### Computed values of mean nearest-neighbour distance and layer spacing for sheets that contain tellurium

For 15 sheets that contain tellurium, the mean nearest-neighbour distance and layer spacing were calculated with MACE-MPA-0+D3(BJ), using MACE 0.3.16, and the results are collected in the following table.

<table>
<tr><th>crystal</th><th>form</th><th>mean nearest-neighbour distance (Å)</th><th>layer spacing (Å)</th></tr>
<tr><td>Bi2Te3</td><td>2 layers</td><td>3.0975</td><td>10.236</td></tr>
<tr><td>Sb2Te3</td><td>3 layers</td><td>3.0315</td><td>9.943</td></tr>
<tr><td>Bi3SbTe4Se2</td><td>2 layers</td><td>2.9916</td><td>10.023</td></tr>
<tr><td>MnBi2Te4</td><td>2 layers</td><td>2.9674</td><td>13.721</td></tr>
<tr><td>Bi2Sb2Te5S</td><td>3 layers</td><td>2.9396</td><td>10.034</td></tr>
<tr><td>BiSbTeSe2</td><td>2 layers</td><td>2.9075</td><td>9.644</td></tr>
<tr><td>Sb2Te2S</td><td>2 layers</td><td>2.9038</td><td>9.435</td></tr>
<tr><td>Bi4Te3S3</td><td>2 layers</td><td>2.8702</td><td>10.320</td></tr>
<tr><td>InTe</td><td>2 layers</td><td>2.8196</td><td>8.884</td></tr>
<tr><td>Sb4Te3S3</td><td>3 layers</td><td>2.7992</td><td>9.458</td></tr>
<tr><td>GaInTeSe</td><td>turned 180°, Te over a hollow</td><td>2.6364</td><td>8.261</td></tr>
<tr><td>WTeSe</td><td>3 layers</td><td>2.6092</td><td>6.580</td></tr>
<tr><td>MoTeSe</td><td>4 layers</td><td>2.6046</td><td>6.728</td></tr>
<tr><td>Cr2SiGeTe6</td><td>2 layers</td><td>2.5561</td><td>6.787</td></tr>
<tr><td>Al2TeSe</td><td>4 layers</td><td>2.5369</td><td>8.185</td></tr>
</table>

As a rule, though not without exceptions, the layer spacing is larger for those crystals whose mean nearest-neighbour distance is larger. The trend does not hold for Sb2Te3 and Bi4Te3S3: although Sb2Te3 has the larger mean nearest-neighbour distance of the two (3.0315 Å against 2.8702 Å), its layer spacing of 9.943 Å is smaller than the 10.320 Å of Bi4Te3S3. The largest layer spacing in the table is found for MnBi2Te4, at 13.721 Å, and the smallest layer spacing for WTeSe, at 6.580 Å.